# Table of minimum optical phonon frequency and effective electron mass for crystals that contain arsenic

Calculations with PBE in the unnamed code supply the minimum optical phonon frequency and effective electron mass of the 11 crystals that contain arsenic shown below.

| crystal | structure | min. optical phonon at Γ (cm⁻¹) | electron mass (mₑ) |
|---|---|---|---|
| Mg4As2O9 | P-3c1 | 88.49 | 0.37 |
| RbMg2AsSe | I-4m2 | 32.91 | 0.14 |
| TaAg2AsO6 | R-3 | 81.56 | 0.49 |
| La2AsClF2 | P4mm | 60.50 | 0.25 |
| Tl3AsSe3 | R3m | 17.21 | 0.37 |
| Al4SbAs2P | Pmm2 | 69.35 | 0.25 |
| CsAu3AsCl | P3m1 | 10.74 | 0.20 |
| SnAs2H5CI3 | Amm2 | -782.77 | 0.57 |
| K2TaAsO6 | Fm-3m | 172.83 | 0.36 |
| Al4AsP3 | Amm2 | 86.60 | 0.31 |
| Al2GaSb2As | Imm2 | 64.76 | 0.05 |

For the crystals listed, knowledge of the minimum optical phonon frequency gives little indication of the effective electron mass. At the upper end of the range in minimum optical phonon frequency stands K2TaAsO6, with 172.83 cm⁻¹. At the lower end stands SnAs2H5CI3, with -782.77 cm⁻¹.

The table lists phonon frequencies, with imaginary frequencies entered as negative numbers. Any such entry signifies that the structure is not stable as it stands.